Table of mean nearest-neighbour distance, effective electron mass and Poisson's ratio, calculated with PBEsol in VASP, covering 13 crystals of space group P-43m.

| crystal | mean nearest-neighbour distance (Å) | electron mass (mₑ) | Poisson's ratio |
|---|---|---|---|
| ScB3N4 | 1.6885 | 0.500 | 0.380 |
| Zn4Te3Se | 2.5354 | 0.085 | 0.299 |
| Zr3GeO8 | 1.9611 | 2.053 | 0.317 |
| Ga4AsP3 | 2.3715 | 0.267 | 0.242 |
| NaSrIn3P4 | 2.6463 | 0.052 | 0.390 |
| Cd4SeS3 | 2.5434 | 0.093 | 0.369 |
| Hf3TiNi4Si4 | 2.4385 | 0.647 | 0.261 |
| Ti4Pt4SiGe3 | 2.5415 | 0.554 | 0.327 |
| LiGaF4 | 1.8007 | 0.716 | 0.382 |
| Ti4Pt4SnPb3 | 2.6830 | 0.654 | 0.342 |
| Ga3AlAs4 | 2.4539 | 0.049 | 0.251 |
| AlIn3P4 | 2.4450 | 0.106 | 0.289 |
| Cd4Te3S | 2.6590 | 0.055 | 0.356 |

The highest Poisson's ratio in the table is that of NaSrIn3P4 (0.390), the lowest that of Ga4AsP3 (0.242). Plotted against the mean nearest-neighbour distance, the Poisson's ratio would show no clear pattern for these entries. The mean nearest-neighbour distance hardly differs between Zn4Te3Se (2.5354 Å) and Cd4SeS3 (2.5434 Å), yet the Poisson's ratio does: 0.299 against 0.369.